# Formation energy, mean nearest-neighbour distance and density for a set of crystals that contain antimony

We calculated the formation energy, mean nearest-neighbour distance and density of 18 crystals that contain antimony with LDA, using CP2K. The results are collected in the table. The mean atomic mass is given by the formula of each crystal and was not computed.

```
crystal         structure  mean atomic mass (u)  formation energy (eV/atom)  mean nearest-neighbour distance (Å)  density (g/cm³)
Bi2SbTe3             P3m1                 153.8                     −0.1409                                 3.06              7.9
Bi3Sb                  Pm                 187.2                      0.0085                                 2.99              9.4
LaSb2As3            P-6m2                 101.2                     −0.3297                                 2.90              6.6
Mg3Sb2              Pn-3m                  63.3                     −0.1766                                 2.86              3.7
BiSbCl                 Cm                 122.1                     −0.3891                                 2.70              6.9
In2Sb2Te3S3            Cm                  95.2                     −0.2796                                 2.68              6.0
SiGe5Sb8               Pm                  97.5                      0.3359                                 2.66              5.1
Al4BiSb3             Pmm2                  85.3                     −0.1467                                 2.65              4.9
In4SbAs2P            Pmm2                  95.2                     −0.1698                                 2.60              5.6
CoCuSb4              Fdd2                 101.6                     −0.0268                                 2.51              8.0
TiCoSb       half-Heusler                  76.2                     −0.6881                                 2.50              7.9
In2BSb2As           I-4m2                  93.1                      0.2052                                 2.48              6.0
Al5SbAs2P2            R3m                  46.8                     −0.4507                                 2.41              3.5
Ga4SbAsP2             I-4                  67.2                     −0.3080                                 2.39              5.0
AlBSbAs              Pmm2                  58.6                      0.1516                                 2.27              4.9
Ga2B3SbAs6           P3m1                  61.9                      0.2399                                 2.24              6.1
B3SbAs2N2            P3m1                  41.5                      0.1136                                 1.76              5.5
Si3Sb4O12           I-43d                  40.2                     −2.1654                                 1.72              4.9
```

The formation energy does not follow the mean atomic mass in any clear way here.